Numerical results for crystals that contain calcium: maximum zone-centre phonon frequency without LO shift, minimum optical phonon frequency, volume per atom and band gap

For 9 crystals that contain calcium, the maximum zone-centre phonon frequency without LO shift, minimum optical phonon frequency, volume per atom and band gap were calculated with PBE+D3, using CP2K 2026.2, and are listed below.

```
crystal     structure  max. phonon at Γ, no LO shift (cm⁻¹)  min. optical phonon at Γ (cm⁻¹)  volume per atom (Å³)  band gap (eV)
CaGaSiH          P3m1                                1156.7                            153.7                 16.86            0.2
CaGaGeH          P3m1                                1204.8                            138.9                 17.55            0.4
CaGaSnH          P3m1                                1268.7                            123.3                 20.30            0.2
Ca3PbO          Pm-3m                                 299.6                            101.3                 22.64            0.0
CaLi4Se2I2     P4/mmm                                 449.4                             33.1                 26.04            2.5
Ca4SbAs          I4mm                                 237.2                             78.8                 29.14            0.0
Ca4SnAs          I4mm                                 234.0                             76.7                 29.47            0.0
BaCa3O          Pm-3m                                 212.7                           −141.4                 29.92            0.0
Ca4BiAs          I4mm                                 231.6                             68.0                 30.03            0.0
```

- In the table, the volume per atom of Ca4BiAs (30.03 Å³) is the largest, and that of CaGaSiH (16.86 Å³) the smallest.
- Ordering the crystals by volume per atom shows that the maximum zone-centre phonon frequency without LO shift is generally lower where the volume per atom is larger.
- Compared with CaGaSiH, CaGaSnH has a larger volume per atom (20.30 Å³ against 16.86 Å³) but a maximum zone-centre phonon frequency without LO shift that is higher (1268.7 cm⁻¹ against 1156.7 cm⁻¹). This pair runs against the tendency.
- In the series CaGaSiH 16.86 Å³, CaGaGeH 17.55 Å³, CaGaSnH 20.30 Å³, one element moves down a group of the periodic table, and the volume per atom rises at every step.

Band gaps calculated with PBE+D3 are usually smaller than measured ones. Imaginary phonon frequencies are reported in the table as negative values. Where they occur, the structure is not stable in this form.